Overview of density of states near the Fermi level and work function for sheets that contain niobium

This page gives calculated density of states near the Fermi level and work function for 6 sheets that contain niobium. The calculations were done in VASP at the r2SCAN level. The crystal structures had been relaxed with r2SCAN+D3(BJ) before these calculations.

```
crystal          form  DOS within 0.2 eV of the Fermi level (states/eV per atom)  work function (eV)
NbWSe4       2 layers                                                        0.5                 5.5
Nb2PdS6      2 layers                                                        0.1                 5.7
NbSe2    single layer                                                        0.9                 5.7
NbSnS4       2 layers                                                        0.4                 5.8
NbW3S8       2 layers                                                        0.3                 6.0
NbS2         2 layers                                                        0.9                 6.2
```

There is no clear pattern linking the density of states near the Fermi level to the work function in this table. The work function ranges from 5.5 eV for NbWSe4 up to 6.2 eV for NbS2.